### Outward shift of the neighbours, defect formation energy and maximum shift of a host atom in a set of point defects in crystals that contain zinc

Calculations with PBEsol in VASP provide the outward shift of the neighbours, defect formation energy and maximum shift of a host atom of 10 point defects in crystals that contain zinc, which are given in the table below.

| crystal | crystal structure | defect | mean outward shift of neighbours (Å) | defect formation energy (eV) | max. shift of a host atom (Å) |
|---|---|---|---|---|---|
| MnZnTe2 | R3m | Te-on-Mn antisite, cell of 28 atoms | 0.28 | 0.40 | 1.26 |
| ZnS | zinc blende | S vacancy, cell of 31 atoms | -0.33 | 2.12 | 0.33 |
| ZnBeSe2 | P3m1 | Zn vacancy, cell of 35 atoms | -0.18 | 2.80 | 0.23 |
| Mg6ZnCdO8 | P4/mmm | Mg vacancy (site 1 of 3), cell of 31 atoms | 0.14 | 6.68 | 0.22 |
| CdZnS2 | P-4m2 | Cd-on-Zn antisite, cell of 32 atoms | 0.17 | 0.39 | 0.17 |
| Mg3ZnS4 | Cmmm | Zn vacancy, cell of 31 atoms | 0.10 | 3.26 | 0.10 |
| InGaZnO4 | R3m | Zn-on-Ga antisite, cell of 28 atoms | 0.06 | 2.64 | 0.10 |
| ZnAg3 | Cu3Au type | Ag vacancy, cell of 31 atoms | -0.05 | 0.81 | 0.07 |
| HfZn2SnO6 | R3 | Sn-on-Hf antisite, cell of 40 atoms | 0.01 | 5.47 | 0.07 |
| TiZn3 | Cu3Au type | Ti vacancy, cell of 31 atoms | -0.06 | 2.18 | 0.06 |

Sorting the crystals by maximum shift of a host atom gives no recognizable order in the defect formation energy. The Mg vacancy in Mg6ZnCdO8 shows the highest defect formation energy in the table (6.68 eV), while the lowest belongs to the Cd-on-Zn antisite in CdZnS2 (0.39 eV). The defects are neutral, and their energies refer to atoms exchanged with the pure elements.